## Results for films with (110) faces: density of states near the Fermi level and work function

The density of states near the Fermi level and work function of 7 films with (110) faces were computed in GPAW at the r2SCAN level and are listed here.

```
crystal	crystal structure	film	DOS within 0.2 eV of the Fermi level (states/eV per atom)	work function (eV)
Pd8Mo(110)	I4/mmm	11.6 Å	0.883	4.806
Ta3W2C5(110)	–	8 Å, W at the surface	0.528	4.707
WMo2(110)	I4/mmm	11.1 Å	0.687	4.562
LiPd2Ge(110)	Heusler	10.6 Å	0.423	4.166
LiAg(110)	CsCl type	4.4 Å	0.300	3.336
TiH2(110)	fluorite	13.9 Å	0.507	3.107
HfTiN2(110)	P4/mmm	8.8 Å	0.450	2.142
```

Pd8Mo(110) has the largest work function, 4.806 eV, while HfTiN2(110) has the smallest, 2.142 eV. Crystals with a larger work function mostly have a higher density of states near the Fermi level as well. The tendency fails for LiPd2Ge(110) and TiH2(110). Although LiPd2Ge(110) has the larger work function, 4.166 eV against 3.107 eV, its density of states near the Fermi level of 0.423 states/eV per atom is lower than the 0.507 states/eV per atom of TiH2(110).